## Crystals of three elements compared by formation energy, volume per atom and density

Using Quantum ESPRESSO 7.5 with PBEsol, we calculated the formation energy, volume per atom and density of 16 crystals of three elements. Here are the numbers. The mean atomic mass in the table comes straight from the formula, not from the calculations.

```
crystal    structure  mean atomic mass (u)  formation energy (eV/atom)  volume per atom (Å³)  density (g/cm³)
InPt2Ir       P4/mmm                 174.3                      -0.172                 15.61           18.537
NbSnC2         P-4m2                  58.9                       0.600                 15.19            6.441
Si3Ge3Sn2        R3m                  67.4                       0.099                 24.41            4.589
Au2PbP2         Cmcm                 132.6                      -0.152                 20.63           10.673
NbOF2         P4/mmm                  36.7                      -2.817                 15.83            3.853
CuAgPd2      Heusler                  96.1                      -0.002                 14.41           11.072
Ga2InSb3        P3m1                 103.3                      -0.087                 30.48            5.626
HgPbS2         P-4m2                 118.0                      -0.209                 29.80            6.575
HfSi3Se8        C2/m                  74.5                      -0.378                 21.23            5.830
NbAl10W         P312                  45.5                      -0.194                 15.54            4.868
In4As3P        P-43m                  89.4                      -0.195                 27.49            5.398
Ca3PCl3        Pm-3m                  36.8                      -2.080                 25.34            2.411
Hg5Se2S3        R-3m                 125.7                      -0.080                 21.29            9.803
KCrS2           R-3m                  38.8                      -0.968                 19.59            3.290
Hg4Te3S        P-43m                 152.2                      -0.114                 32.28            7.826
Y3ZnTl2        P-3m1                 123.5                      -0.422                 24.69            8.305
```

- As a rule of thumb for this table, the higher the density, the higher the mean atomic mass, although the trend is not strict.
- For CuAgPd2 against Hg4Te3S it works the other way: the higher density belongs to CuAgPd2 (11.072 g/cm³ against 7.826 g/cm³), but the mean atomic mass of CuAgPd2 is lower (96.1 u against 152.2 u).
- Hg4Te3S has the heavier atoms but still the lower density, since they are spread over 32.28 Å³ per atom, compared with 14.41 Å³ in CuAgPd2.